The following table gives minimum optical phonon frequency, bulk modulus, formation energy and shear modulus for 8 crystals of space group Imm2. Each value is a calculated one. The method is LDA, and the program is CP2K 2026.2.

```
crystal	min. optical phonon at Γ (cm⁻¹)	bulk modulus (GPa)	formation energy (eV/atom)	shear modulus (GPa)
GaB2P3	139.99	137	-0.315	110.03
Al3P2N	141.72	111	-0.853	62.43
Si2Ge3Sn	70.08	75	0.049	52.89
Si3GeSn2	53.70	71	0.114	44.28
Al3SbAs2	75.58	67	-0.380	38.69
Al2GaSb2As	65.38	61	-0.241	35.61
AlGa4Sb5	46.59	56	-0.159	34.11
In3Sb2P	41.27	53	-0.124	25.52
```

The minimum optical phonon frequency and the formation energy tend to move in opposite directions. A higher minimum optical phonon frequency usually goes with a lower formation energy. Si2Ge3Sn and AlGa4Sb5 go against this trend. Si2Ge3Sn has the higher minimum optical phonon frequency of the two, 70.08 cm⁻¹ against 46.59 cm⁻¹. Yet its formation energy is higher: 0.049 eV/atom against -0.159 eV/atom. Si3GeSn2 and In3Sb2P also break the trend. Si3GeSn2 has the higher minimum optical phonon frequency, 53.70 cm⁻¹ compared with 41.27 cm⁻¹. But its formation energy, 0.114 eV/atom, is higher than the -0.124 eV/atom of In3Sb2P. Crystals that contain aluminium number 4. On average their formation energy is -0.408 eV/atom, against -0.069 eV/atom for the others.